The following table contains calculated values: the volume per atom, Young's modulus, bulk modulus and minimum optical phonon frequency of 11 crystals that contain phosphorus, obtained with SevenNet-0 in SevenNet.

| crystal | structure | volume per atom (Å³) | Young's modulus (GPa) | bulk modulus (GPa) | min. optical phonon at Γ (cm⁻¹) |
|---|---|---|---|---|---|
| Cu2PF | P-4m2 | 13.34 | 47 | 94.92 | 40.9 |
| Co2As2PCl | P2_1 | 14.99 | 122 | 92.93 | 81.7 |
| Y3ZnTlP4 | P-43m | 30.22 | 18 | 42.95 | 46.4 |
| In6Sb2AsP3 | Pm | 30.10 | 41 | 42.40 | 33.3 |
| ZnAgPO4 | I-4 | 14.32 | 48 | 50.99 | 49.4 |
| In5As3P2 | R3m | 28.17 | 53 | 46.95 | 30.9 |
| AlGa4P5 | Cm | 20.88 | 75 | 73.32 | 82.7 |
| Al3Ga2P4N | Cm | 18.54 | 93 | 89.16 | 86.8 |
| Cs2PNO6 | Pm | 23.44 | 12 | 13.96 | 23.6 |
| In5Sb3P2 | I-4m2 | 32.30 | 34 | 40.27 | 30.1 |
| Al3AsP2 | Imm2 | 21.67 | 93 | 85.45 | 115.7 |

As the bulk modulus increases, the volume per atom mostly decreases. An exception is Y3ZnTlP4. Its bulk modulus of 42.95 GPa exceeds the 13.96 GPa of Cs2PNO6, but its volume per atom, 30.22 Å³, is larger than that of Cs2PNO6, 23.44 Å³.